For 11 crystals that contain oxygen I have computed the net spin moments per atom with PBEsol, using GPAW 26.7.0. The results are collected in the table below. The crystal structures used here had previously been relaxed with PBE. Note that only the mean atomic mass is not calculated here: it is determined by the formula.

```
crystal    structure  mean atomic mass (u)  net moment per atom (μB)
SrRuNO2       P4/mmm                  46.9                     0.086
AlFeO3           R3c                  26.2                     0.995
Nb3VO8          Cmmm                  38.1                     0.261
Y2MnCrO6       P-6m2                  38.1                     0.700
FeNiO2          R-3m                  36.6                     1.481
TiFe2BiO6         R3                  46.5                     0.018
CuCrO2          C2/m                  36.9                     0.000
Sr2CdReO6      Fm-3m                  57.0                     0.096
FeNiO2          P3m1                  36.6                     1.495
KCuBi2O6         R32                  61.7                     0.004
Ti2MnZnO6         R3                  31.2                     0.500
```

Looking down the table, I see that the crystals with a higher mean atomic mass mostly show a smaller net spin moment per atom. A counterexample: Sr2CdReO6 (mean atomic mass 57.0 u, net spin moment per atom 0.096 μB) and CuCrO2 (mean atomic mass 36.9 u, net spin moment per atom 0.000 μB). The mean atomic mass of Sr2CdReO6 is higher, yet its net spin moment per atom is larger. FeNiO2 (P3m1) and AlFeO3 also run against the tendency: the mean atomic mass is 36.6 u for FeNiO2 (P3m1) and 26.2 u for AlFeO3, yet the net spin moment per atom is 1.495 μB for FeNiO2 (P3m1) and 0.995 μB for AlFeO3, so the net spin moment per atom of FeNiO2 (P3m1) is larger. The 4 crystals that contain iron have a mean net spin moment per atom of 0.997 μB, the others one of 0.235 μB. Although the mean atomic mass of FeNiO2 (R-3m) (36.6 u) is close to that of CuCrO2 (36.9 u), their net spin moments per atom differ markedly, at 1.481 μB and 0.000 μB.